Calculated values (BLYP, VASP 6.6.1) of the formation energy and lattice parameter a are listed for 6 crystals of space group R3m.

```
crystal  formation energy (eV/atom)  a (Å)
TiMoCN                       -0.729  3.080
HfMoCN                       -0.764  3.201
Ti2CN                        -1.005  3.331
Hf2CN                        -1.135  3.555
Zr2CN                        -1.070  3.599
Mg4CdS5                      -1.439  4.106
```

Lattice parameter a: maximum 4.106 Å (Mg4CdS5), minimum 3.080 Å (TiMoCN). The lattice parameter a tends to be smaller where the formation energy is higher. Zr2CN and Hf2CN go against this. Zr2CN has the higher formation energy (-1.070 eV/atom against -1.135 eV/atom), yet its lattice parameter a is larger: 3.599 Å against 3.555 Å. Along Ti2CN 3.331 Å, Zr2CN 3.599 Å, Hf2CN 3.555 Å, where one element is replaced by the next in its group, the lattice parameter a goes up and down.